For 7 films that contain thallium, the band gap and surface energy were calculated with GPAW at the PBEsol level. The results are given in the table.

| crystal | crystal structure | film | band gap (eV) | surface energy (J/m²) |
|---|---|---|---|---|
| Tl3IBr2(11-20) | P-6m2 | 9.1 Å | 2.2 | 0.13 |
| KTlCl2(10-10) | P-3m1 | 15.0 Å | 3.6 | 0.15 |
| Tl2BrCl(11-20) | R-3m | 6.8 Å | 1.7 | 0.22 |
| Tl2FeGeTe4(100) | I-42m | 4.1 Å | 0.0 | 0.23 |
| ScTlSe2(11-20) | R-3m | 3.9 Å | 2.0 | 0.41 |
| NaTl(001) | Fd-3m | 11.2 Å | 0.0 | 0.41 |
| TlMo3Te3(0001) | P6_3/m | 11.4 Å | 0.0 | 0.90 |

A tendency is observed for the band gap to be smaller where the surface energy is higher. Not every pair fits. For ScTlSe2(11-20) the surface energy is 0.41 J/m² and the band gap is 2.0 eV. For Tl2FeGeTe4(100) they are 0.23 J/m² and 0.0 eV. The band gap of ScTlSe2(11-20) is larger, although its surface energy is higher. The highest surface energy in the table is found for TlMo3Te3(0001) (0.90 J/m²), and the lowest for Tl3IBr2(11-20) (0.13 J/m²).